### Crystals that contain chromium: band gap, maximum atomic spin moment and mean nearest-neighbour distance

The table below lists the band gap, maximum atomic spin moment and mean nearest-neighbour distance of 6 crystals that contain chromium, calculated with PBEsol+U in Quantum ESPRESSO.

```
crystal            band gap (eV)  max. spin moment of an atom (μB)  mean nearest-neighbour distance (Å)
Rb2KCrF6 (Fm-3m)             3.9                             2.462                                 2.22
CsRbKCrF6 (F-43m)            3.9                             2.468                                 2.24
Cs2KCrF6 (Fm-3m)             3.9                             2.472                                 2.25
LiCrO2 (R-3m)                2.5                             2.516                                 2.04
CrFeO3 (R3c)                 2.1                             3.890                                 1.96
CrRuO3 (R3c)                 0.0                             2.395                                 1.97
```

The largest maximum atomic spin moment belongs to CrFeO3, and the smallest to CrRuO3. Sorting the crystals by mean nearest-neighbour distance does not bring any clear order into the maximum atomic spin moment. Take CrFeO3 and CrRuO3: their mean nearest-neighbour distance hardly differs (1.96 Å versus 1.97 Å), yet their maximum atomic spin moment is 3.890 μB and 2.395 μB.